# Crystals that contain cadmium: effective electron mass and minimum direct gap

Using FLEUR with WC, we calculated the effective electron mass and minimum direct gap for 8 crystals that contain cadmium. The table shows what came out. We took the crystal structures as relaxed beforehand with PBE. The column with the mean atomic mass needs no calculation, since the formula fixes it.

```
crystal      structure  mean atomic mass (u)  electron mass (mₑ)  minimum direct gap (eV)
ZnCdTe2           P3m1                108.25               0.054                     0.50
MgGa4CdO8        F-43m                 38.83               0.225                     2.08
In2CdTe2Se2         C2                107.88               0.092                     0.62
CsRbCd2F6        Fm-3m                 55.72               0.415                     3.06
CdAs2O6          P-31m                 39.81               0.238                     2.14
Sc2CdO4         spinel                 38.05               0.346                     2.65
Zn4CdS5            R3m                 53.42               0.147                     1.35
BaCd2AsP          P4mm                 93.61               0.207                     0.43
```

As a rule of thumb for this table, the effective electron mass is larger in crystals whose minimum direct gap is larger. Not every pair fits. In2CdTe2Se2 has a minimum direct gap of 0.62 eV and BaCd2AsP one of 0.43 eV, so the minimum direct gap of In2CdTe2Se2 is larger, but the effective electron mass of In2CdTe2Se2 is smaller: 0.092 mₑ, compared with 0.207 mₑ for BaCd2AsP. Averaged over the 3 crystals that contain oxygen, the minimum direct gap is 2.29 eV. For the rest it is 1.19 eV.